### Change in volume per atom and distance to the site's neighbours computed for point defects in crystals that contain germanium

Listed below are 14 point defects in crystals that contain germanium together with their change in volume per atom and distance to the site's neighbours. All values were obtained from PBE calculations performed in VASP.

```
crystal      crystal structure                                                                defect  change in volume (%)  mean distance to neighbours (Å)
TiPtGe            half-Heusler                                            Au-doped, cell of 24 atoms                 0.862                            2.644
Zr2Ge2PCl                 P4mm                                            Sn-doped, cell of 24 atoms                 1.902                            2.825
CdGeN2                     R3m                                            In-doped, cell of 28 atoms                 0.774                            2.150
Pt4Si3Ge                    Pm                                                              16.7% Zn                −0.142                            2.705
Si6Ge5Sn                    Cm                                            Bi-doped, cell of 24 atoms                 3.480                            2.727
Si5Ge                     P2/m                                            Al-doped, cell of 24 atoms                 1.175                            2.444
Ti3Pt3Si2Ge                P-6                                            Zr-doped, cell of 27 atoms                 1.205                            3.027
Si2GeSnO8                 Cmm2                                            Ga-doped, cell of 24 atoms                 3.640                            1.982
Ti2SiGe                   Cmmm                                                                25% Nb                 2.063                            2.848
Co2NiSiGe                P-6m2  Fe-doped, +1.5% biaxial strain in the (0001) plane, cell of 30 atoms                −0.755                            2.446
GeSn3O8                   Immm                                            Sb-doped, cell of 24 atoms                 1.546                            2.057
Si3GeSn2                  P3m1                                                               12.5% P                −3.192                            2.393
Si3GeC2                     Pm                                             P-doped, cell of 24 atoms                −1.218                            2.250
SiGe3                     P3m1                                            Sb-doped, cell of 36 atoms                 2.654                            2.679
```

The values of the change in volume per atom and of the distance to the site's neighbours appear unrelated across these crystals. The mean distance to the site's neighbours is 2.840 Å for the 3 crystals that contain titanium and 2.423 Å for the rest of the table.